## Table of maximum atomic spin moment and surface energy: films that contain cobalt

Using VASP at the PBEsol level, I obtained the maximum atomic spin moment and surface energy of 14 films that contain cobalt, as listed below.

| crystal | crystal structure | film | max. spin moment of an atom (μB) | surface energy (J/m²) |
|---|---|---|---|---|
| FeCoTe2(100) | Imm2 | 9.8 Å | 1.92 | 0.829 |
| SrCo2As2(101) | I4/mmm | 11.1 Å | 0.00 | 1.087 |
| CoCuAg2(110) | P4mm | 3.8 Å | 1.77 | 1.398 |
| MnCoSn(11-20) | P6_3/mmc | 6.4 Å | 3.27 | 1.604 |
| Co2AgIr(110) | Pmmm | 6.4 Å | 1.83 | 1.942 |
| CoCu4(100) | C2/m | 3.6 Å | 1.77 | 2.015 |
| CoCu2(100) | I4/mmm | 3.7 Å | 1.82 | 2.117 |
| FeCo2Ni3(100) | C2/m | 4.0 Å | 2.83 | 2.280 |
| CoPt(001) | C2/m | 13.3 Å | 1.95 | 2.356 |
| Fe2CoNi2(110) | I4mm | 6.9 Å | 2.92 | 2.719 |
| CoNi(10-10) | R-3m | 4.2 Å | 1.84 | 2.755 |
| Co2Ni(110) | I4/mmm | 6.9 Å | 1.82 | 2.819 |
| Co4Ni(100) | C2/m | 10.6 Å | 1.81 | 2.835 |
| FeCo8(100) | I4/mmm | 11.1 Å | 2.52 | 2.931 |

The maximum atomic spin moment is largest for MnCoSn(11-20), with 3.27 μB, and smallest for SrCo2As2(101), with 0.00 μB. The maximum atomic spin moment and the surface energy do not appear to be related in any clear way here.

The maximum atomic spin moment is nearly the same for Co2AgIr(110) and Co2Ni(110) (1.83 μB and 1.82 μB), yet their surface energies differ clearly: 1.942 J/m² and 2.819 J/m². The mean maximum atomic spin moment is 2.55 μB among the 4 crystals that contain iron and 1.79 μB among the others.